Below are calculated values of the formation energy and mean nearest-neighbour distance for 12 crystals that contain lead. The method is SevenNet-0, and the program is SevenNet.

\begin{tabular}{lrr}
\hline
crystal & formation energy (eV/atom) & mean nearest-neighbour distance (Å) \\
\hline
Si7PbC8 (P3m1) & 0.052 & 1.9202 \\
BaPbH6 (R-3m) & 0.022 & 2.0072 \\
SrTi3Pb2O9 (Amm2) & -2.624 & 2.0168 \\
Co3PbC (Pm-3m) & 0.249 & 2.1134 \\
Sr2ZrPbO6 (Amm2) & -2.442 & 2.1961 \\
TaSnPb2O6 (P4/mmm) & -1.765 & 2.2029 \\
BaSn2PbO6 (Pmm2) & -1.821 & 2.2083 \\
CsNaPb2F6 (R3) & -2.474 & 2.4962 \\
SrPb3O4 (Pm-3m) & -1.427 & 2.6276 \\
CdPb5S6 (C2/m) & -0.534 & 2.8486 \\
Na4AuPd3Pb4 (C222) & -0.274 & 2.9250 \\
Au2Pb (cubic Laves) & -0.082 & 3.0346 \\
\hline
\end{tabular}

No clear link between the formation energy and the mean nearest-neighbour distance can be seen here. The 5 crystals that contain oxygen have a mean formation energy of -2.016 eV/atom. For the others, the mean is -0.434 eV/atom. The formation energy of Co3PbC is 0.249 eV/atom, the highest in the table. The formation energy of SrTi3Pb2O9 is -2.624 eV/atom, the lowest.